We report the mean nearest-neighbour distance, minimum optical phonon frequency and Poisson's ratio of 15 crystals of space group R3m. All values were computed with PET-OMat-S+D3(BJ) in UPET 0.3.1.

\begin{tabular}{lrrr}
\hline
crystal & mean nearest-neighbour distance (Å) & min. optical phonon at Γ (cm⁻¹) & Poisson's ratio \\
\hline
Cd2AsBr & 2.6450 & 29 & 0.3662 \\
Mg2PCl & 2.4532 & 64 & 0.3398 \\
Mg2AsI & 2.6032 & 41 & 0.3359 \\
Ga4In3Sb7 & 2.6936 & 20 & 0.2916 \\
Zn3BeSeS3 & 2.2150 & 82 & 0.2913 \\
BiSbSe3 & 2.8627 & 48 & 0.2880 \\
NiICl & 2.5256 & 111 & 0.2861 \\
Al5BiSb4 & 2.6713 & 31 & 0.2761 \\
ScSb3Te2Se4 & 2.8540 & 22 & 0.2691 \\
Al2Ga2BP5 & 2.2344 & 61 & 0.2684 \\
InBAsP & 2.1377 & 76 & 0.2617 \\
Sc2AlIn2N5 & 2.2172 & 92 & 0.2409 \\
SiGeSn2 & 2.6169 & 41 & 0.2403 \\
MoTeSe & 2.5945 & 139 & 0.2164 \\
LuTlPI & 2.8627 & 52 & 0.1995 \\
\hline
\end{tabular}

With mean nearest-neighbour distances of 2.6169 Å and 2.5945 Å, SiGeSn2 and MoTeSe are almost equal in mean nearest-neighbour distance. Their minimum optical phonon frequencies, 41 cm⁻¹ and 139 cm⁻¹, are well apart. A larger mean nearest-neighbour distance usually goes with a lower minimum optical phonon frequency in this set. An exception appears for LuTlPI and Cd2AsBr. Their mean nearest-neighbour distances are 2.8627 Å and 2.6450 Å, so the mean nearest-neighbour distance of LuTlPI is larger. Their minimum optical phonon frequencies are 52 cm⁻¹ and 29 cm⁻¹, so the minimum optical phonon frequency of LuTlPI is higher. These calculations do not show whether all of these crystals can be made. Some exist only on paper.